We calculate the minimum direct gaps of 8 crystals that contain selenium with G0W0@PBE, running VASP, and collect the results in this table. The crystal structures come from an earlier relaxation with PBEsol. The mean atomic mass does not come from the calculations. It follows directly from the formula.

| crystal | mean atomic mass (u) | minimum direct gap (eV) |
|---|---|---|
| NaBiTeSe (R3m) | 109.6 | 1.990 |
| Li2HfPbSe4 (Pmm2) | 89.4 | 1.304 |
| Mg3PbSe4 (P-43m) | 74.5 | 2.706 |
| MgSe (NiAs type) | 51.6 | 3.746 |
| RbLiSe (P4/nmm) | 57.1 | 4.051 |
| Al4SeS3 (Pm) | 35.4 | 2.903 |
| CaSe (rock salt) | 59.5 | 4.643 |
| OsSnSe (Pmn2_1) | 129.3 | 1.185 |

The data show a tendency for the mean atomic mass to fall as the minimum direct gap rises, so crystals with a larger minimum direct gap mostly show a lower mean atomic mass. CaSe and Al4SeS3 run against this tendency: CaSe has the larger minimum direct gap (4.643 eV against 2.903 eV), yet its mean atomic mass is higher (59.5 u against 35.4 u). The table's largest minimum direct gap belongs to CaSe (4.643 eV), its smallest to OsSnSe (1.185 eV).